### Density and volume per atom of crystals with the wurtzite structure

The following table holds calculated density and volume per atom for 8 crystals with the wurtzite structure. We run all calculations with RPBE+D4 in VASP.

```
crystal  density (g/cm³)  volume per atom (Å³)
SiC                  3.3                  10.2
AlN                  3.3                  10.2
BN                   3.5                   5.8
ZnS                  4.2                  19.3
CdS                  4.8                  25.2
GaAs                 5.4                  22.3
CdSe                 5.5                  28.8
ZnO                  5.6                  12.2
```

For volume per atom, the values run between 5.8 Å³ for BN and 28.8 Å³ for CdSe. Most crystals that have a higher density also show a larger volume per atom.

The tendency does not hold for ZnO and CdS. With 5.6 g/cm³ against 4.8 g/cm³, ZnO has the higher density, yet its volume per atom (12.2 Å³) is smaller than that of CdS (25.2 Å³). We get the density by dividing the mean atomic mass by the volume per atom. If the mass is in u and the volume in Å³, a factor of 1.6605 converts the result to g/cm³.